## Computed formation energy and band gap across crystals that contain oxygen

This table covers 11 crystals that contain oxygen. Their formation energy and band gap come from PBE calculations run in CP2K.

```
crystal       structure  formation energy (eV/atom)  band gap (eV)
InAuO              Cmme                     −0.2910          0.000
InAuH2O4             Pm                     −0.7340          0.000
Ba6Sr6Pb4SO3       Fmm2                     −1.3110          0.000
AlNi2O4          spinel                     −1.4987          0.000
BaHgO2             R-3m                     −1.6093          2.411
CaZnO2             P3m1                     −2.0167          1.494
TiSnO4            P-4m2                     −2.0808          2.104
Li2HfMoO4         P-6m2                     −2.1387          0.000
Ba2Zr3PbO9       P4/mmm                     −3.0125          3.228
Sr3HfTiO7          I4mm                     −3.1974          1.802
Ba2SrZr3O9         Cmmm                     −3.2843          3.102
```

Averaged over the 4 crystals that contain barium, the band gap is 2.185 eV, against 0.771 eV for the rest. Where the formation energy is higher, the band gap is usually smaller. The tendency fails for BaHgO2 and Li2HfMoO4. Although BaHgO2 has the higher formation energy, −1.6093 eV/atom against −2.1387 eV/atom, its band gap of 2.411 eV is larger than the 0.000 eV of Li2HfMoO4.